# The formation energy, lattice parameter a and band gap of crystals of space group I4_1/a

This table gives 10 crystals of space group I4_1/a and their formation energy, lattice parameter a and band gap. All values come from r2SCAN+rVV10 calculations run in the unnamed code.

```
crystal,formation energy (eV/atom),a (Å),band gap (eV)
WPbSe4,-0.295,6.4329,0.601
ZnMoO4,-1.945,4.7936,1.986
ZnWO4,-2.058,4.8130,2.374
MoPbO4,-2.005,5.4279,2.878
ZnSeO4,-1.016,4.4691,2.906
YVO4,-3.338,5.0138,3.165
WPbO4,-2.112,5.4541,3.545
BaMoO4,-2.792,5.5869,4.491
ZrSiO4,-3.428,4.7317,4.769
HfGeO4,-2.904,4.8451,5.019
```

- Of the crystals in the table, HfGeO4 has the largest band gap, at 5.019 eV. WPbSe4 has the smallest, at 0.601 eV.
- The formation energy and the band gap tend to move in opposite directions. A higher formation energy usually goes with a smaller band gap.
- Compare ZnSeO4 and ZnWO4. The formation energy is -1.016 eV/atom for ZnSeO4 and -2.058 eV/atom for ZnWO4. The band gap is 2.906 eV for ZnSeO4 and 2.374 eV for ZnWO4. So ZnSeO4 has the higher formation energy but the larger band gap.
- Averaged over the 3 crystals that contain tungsten, the band gap is 2.173 eV. Averaged over the others, it is 3.602 eV.